Debye temperature and volume per atom for a set of crystals that contain tungsten

Using UPET with PET-OMat-S, the Debye temperature and volume per atom were calculated for 13 crystals that contain tungsten, and the table below gives the values.

| crystal | elastic Debye temperature (K) | volume per atom (Å³) |
|---|---|---|
| WMo7N8 (C2/m) | 689.9 | 10.11 |
| Li12WMoN8 (P-4m2) | 683.0 | 9.96 |
| W2MoSi4Ge2 (Fmm2) | 531.6 | 14.22 |
| V3Ga2WC2 (P3m1) | 530.4 | 12.39 |
| HfWMo2N2 (P4mm) | 465.8 | 12.63 |
| CrFe10W (Cm) | 455.8 | 10.99 |
| Ru6W (I4/mmm) | 450.7 | 14.17 |
| MnAl2W (P4/mmm) | 399.1 | 14.52 |
| NbReW2 (P4mm) | 366.8 | 16.37 |
| NbW2Mo (P4mm) | 353.2 | 16.53 |
| V2WMo (Heusler) | 299.3 | 14.57 |
| TiIn6W (C2/m) | 227.6 | 21.10 |
| TaAgW2 (Cmm2) | 189.6 | 16.96 |

On the whole, a higher Debye temperature goes with a smaller volume per atom in this table. An exception to the tendency is found in W2MoSi4Ge2 and CrFe10W, where the Debye temperature is higher for W2MoSi4Ge2 (531.6 K versus 455.8 K) while the volume per atom of W2MoSi4Ge2 is larger (14.22 Å³ versus 10.99 Å³).